# Computed defect formation energy, outward shift of the neighbours, maximum shift of a host atom and density of states near the Fermi level for point defects in crystals that contain silicon

This table gives calculated values, not measured ones: the defect formation energy, outward shift of the neighbours, maximum shift of a host atom and density of states near the Fermi level of 11 point defects in crystals that contain silicon, obtained with LDA in the unnamed plane-wave code.

| crystal | crystal structure | defect | defect formation energy (eV) | mean outward shift of neighbours (Å) | max. shift of a host atom (Å) | DOS within 0.4 eV of the Fermi level (states/eV per atom) |
|---|---|---|---|---|---|---|
| Si4Ge3C | P-43m | Ge-on-C antisite, cell of 32 atoms | -1.6 | 0.40 | 0.4 | 0.069 |
| LaNiSi | I4_1md | Si vacancy, cell of 29 atoms | 2.6 | 0.24 | 0.3 | 0.814 |
| NiPdSi | P-62m | Si-on-Ni antisite, cell of 27 atoms | 2.5 | 0.21 | 0.2 | 0.267 |
| Si3GeSnC3 | P3m1 | Ge-on-Si antisite (site 3 of 3), cell of 32 atoms | 0.9 | 0.07 | 0.1 | 0.131 |
| PdPtSiGe | Pm | Si vacancy (next to 2 Pd and 4 Pt), cell of 31 atoms | 1.5 | 0.05 | 0.2 | 0.257 |
| YIr2Si2 | I4/mmm | Y vacancy, cell of 24 atoms | 4.6 | 0.00 | 0.0 | 0.339 |
| Pd2Si | P-62m | Pd vacancy (4-fold site), cell of 26 atoms | 1.7 | -0.07 | 0.2 | 0.220 |
| Pt2SiGe | Pmc2_1 | Pt vacancy (next to 4 Ge, 4 Pt and 2 Si), cell of 31 atoms | 1.4 | -0.10 | 0.3 | 0.262 |
| CoNi3Si8 | P4/mmm | Ni vacancy (site 1 of 2), cell of 47 atoms | 2.7 | -0.10 | 0.1 | 0.223 |
| CoPd2RuSi8 | P2/m | Co-on-Pd antisite (site 1 of 2), cell of 24 atoms | -0.4 | -0.12 | 0.1 | 0.326 |
| SiSn | Cm | Sn vacancy (site 3 of 4), cell of 31 atoms | 1.3 | -0.53 | 0.6 | 0.202 |

Across these crystals, knowing the outward shift of the neighbours tells little about the maximum shift of a host atom. The Ge-on-C antisite in Si4Ge3C has the largest outward shift of the neighbours in the table, at 0.40 Å, and the Sn vacancy in SiSn the smallest, at -0.53 Å. Defect energies here are for neutral defects, with the pure elements as the reference for added or removed atoms.